Listed below are 11 single layers together with their ionisation energy and electron affinity, as calculated with LDA in VASP. Before these calculations, all structures were relaxed with PBE.

| crystal | ionisation energy (eV) | electron affinity (eV) |
|---|---|---|
| HfSe2 | 5.8 | 5.3 |
| V2O5 | 9.1 | 7.1 |
| MgSnI6 | 6.6 | 5.7 |
| SrCaCd2Br8 | 7.6 | 4.6 |
| Hf6TeSeS10 | 5.9 | 5.3 |
| InBiSe3 | 6.0 | 5.4 |
| SrCa3Cd4Br16 | 7.6 | 4.5 |
| CaCdBr4 | 7.6 | 4.5 |
| Sr3CaCd4Br16 | 7.6 | 4.6 |
| MgSnI4Br2 | 6.8 | 5.6 |
| ZrHfS4 | 6.6 | 5.5 |

Knowing the electron affinity of a crystal here tells us little about its ionisation energy, since the two do not appear to be related in any clear way. If we separate out the 4 crystals that contain calcium, their mean electron affinity comes to 4.5 eV, while the rest average 5.7 eV.